Listed here are 10 crystals of space group Pm together with their Young's modulus and longitudinal speed of sound. The values come from EAM calculations run in LAMMPS 22 Jul 2025. The column for mean atomic mass needs no calculation, since the formula determines it.

<table>
<tr><th>crystal</th><th>mean atomic mass (u)</th><th>Young's modulus (GPa)</th><th>longitudinal speed of sound (km/s)</th></tr>
<tr><td>Ta3W4Mo</td><td>171.77</td><td>299</td><td>4.93</td></tr>
<tr><td>TaW4Mo3</td><td>150.52</td><td>303</td><td>5.29</td></tr>
<tr><td>Fe3Pt5</td><td>142.87</td><td>171</td><td>4.13</td></tr>
<tr><td>CoCuAu2Pd2</td><td>121.54</td><td>121</td><td>4.06</td></tr>
<tr><td>Cu3AgPt2</td><td>114.78</td><td>118</td><td>3.77</td></tr>
<tr><td>FeNi2Pt</td><td>92.08</td><td>155</td><td>4.51</td></tr>
<tr><td>Fe3CoNi6Pt2</td><td>80.73</td><td>154</td><td>4.67</td></tr>
<tr><td>Co10AgPd3</td><td>72.60</td><td>156</td><td>5.10</td></tr>
<tr><td>Fe3Co4Pd</td><td>63.71</td><td>173</td><td>5.52</td></tr>
<tr><td>Al2Co3Ni2Cu3</td><td>53.88</td><td>110</td><td>4.56</td></tr>
</table>

Among these crystals, Fe3Co4Pd has the highest longitudinal speed of sound (5.52 km/s) and Cu3AgPt2 the lowest (3.77 km/s). As a rule, the Young's modulus is higher where the longitudinal speed of sound is higher, though the trend is not strict.

One exception is Fe3CoNi6Pt2. Its longitudinal speed of sound of 4.67 km/s is higher than the 4.13 km/s of Fe3Pt5, but its Young's modulus, 154 GPa, is lower than that of Fe3Pt5, 171 GPa. Taking only the 3 crystals that contain copper, the longitudinal speed of sound averages 4.13 km/s. The remaining crystals average 4.88 km/s.